This table holds calculated values of the Fermi velocity and degree of spin polarisation near the Fermi level for 8 crystals of space group P3m1. All calculations used PBEsol and were run in Quantum ESPRESSO.

```
crystal,mean Fermi velocity (×10⁵ m/s),degree of spin polarisation (%)
Co2NiRh,2.994,44.00
CoCuRu,2.931,22.89
MnSiSb2,4.091,35.73
FeNiPBr,1.648,43.60
CoNi2Ru,2.600,33.69
MnFeCoNi,2.559,24.71
CoNiCu2,3.267,62.70
MnNiPt,3.144,15.32
```

CoNiCu2 has the highest degree of spin polarisation near the Fermi level in the table, 62.70 %, and MnNiPt the lowest, 15.32 %. Sorting by the degree of spin polarisation near the Fermi level does not put the Fermi velocity in any recognisable order here. If we take only the 3 crystals that contain manganese, the mean degree of spin polarisation near the Fermi level is 25.25 %, compared with 41.38 % for the remaining ones.